We consider here 10 crystals that contain tin, whose mean nearest-neighbour distance, density of states near the Fermi level and formation energy were computed with RPBE in SIESTA and are listed in the table that follows.

| crystal | structure | mean nearest-neighbour distance (Å) | DOS within 0.2 eV of the Fermi level (states/eV per atom) | formation energy (eV/atom) |
|---|---|---|---|---|
| La2CdSn | Amm2 | 3.22 | 1.347 | −0.533 |
| NbGe2Sn | P-4m2 | 2.63 | 0.800 | 0.527 |
| CoNi3Sn4 | R3 | 2.68 | 0.677 | 0.082 |
| Ba4AlSn3 | Pmm2 | 3.33 | 0.471 | −0.652 |
| Ni3PtSn4 | R3m | 2.69 | 0.433 | −0.090 |
| CuAg2Sn | P3m1 | 2.84 | 0.359 | 0.173 |
| SiSnPbC | P3m1 | 2.28 | 0.333 | 0.689 |
| CuAg2Sn | Pmmn | 2.93 | 0.299 | 0.059 |
| Li2AgSn | F-43m | 2.90 | 0.282 | −0.339 |
| SnGeSiC | P3m1 | 2.14 | 0.059 | 0.440 |

There is a general tendency for the mean nearest-neighbour distance to be smaller in those crystals whose formation energy is higher. The tendency does not hold for NbGe2Sn and SnGeSiC. Although the formation energy of NbGe2Sn is higher (0.527 eV/atom as against 0.440 eV/atom), its mean nearest-neighbour distance of 2.63 Å is larger than the 2.14 Å of SnGeSiC.